## Calculated density and lattice parameter a for crystals with the zinc-blende structure

r2SCAN+rVV10 calculations in VASP supply the density and lattice parameter a for the 10 crystals with the zinc-blende structure of this table. Unlike the other columns, the mean atomic mass follows directly from the formula.

| crystal | density (g/cm³) | a (Å) | mean atomic mass (u) |
|---|---|---|---|
| PtSe | 10.23 | 5.63 | 137.03 |
| HgSe | 7.94 | 6.16 | 139.78 |
| HgTe | 7.56 | 6.61 | 164.09 |
| CuI | 5.90 | 5.99 | 95.22 |
| NiO | 5.73 | 4.42 | 37.35 |
| InAs | 5.59 | 6.09 | 94.87 |
| GaAs | 5.32 | 5.65 | 72.32 |
| SnTe | 4.52 | 7.13 | 123.16 |
| BeSe | 4.26 | 5.16 | 43.99 |
| LiF | 2.23 | 4.26 | 12.97 |

The mean atomic mass and the density mostly rise together across the table. SnTe has a higher mean atomic mass than NiO (123.16 u against 37.35 u). Its density, at 4.52 g/cm³, is nevertheless lower than the 5.73 g/cm³ of NiO. Because density is the mean atomic mass divided by the volume per atom, the larger volume per atom of SnTe decides the comparison. It is 45.22 Å³, against 10.82 Å³ for NiO, so SnTe is the less dense of the two in spite of its heavier atoms. The 3 crystals that contain selenium have a mean density of 7.48 g/cm³. The others average 5.26 g/cm³. The density ranges from 2.23 g/cm³ for LiF to 10.23 g/cm³ for PtSe.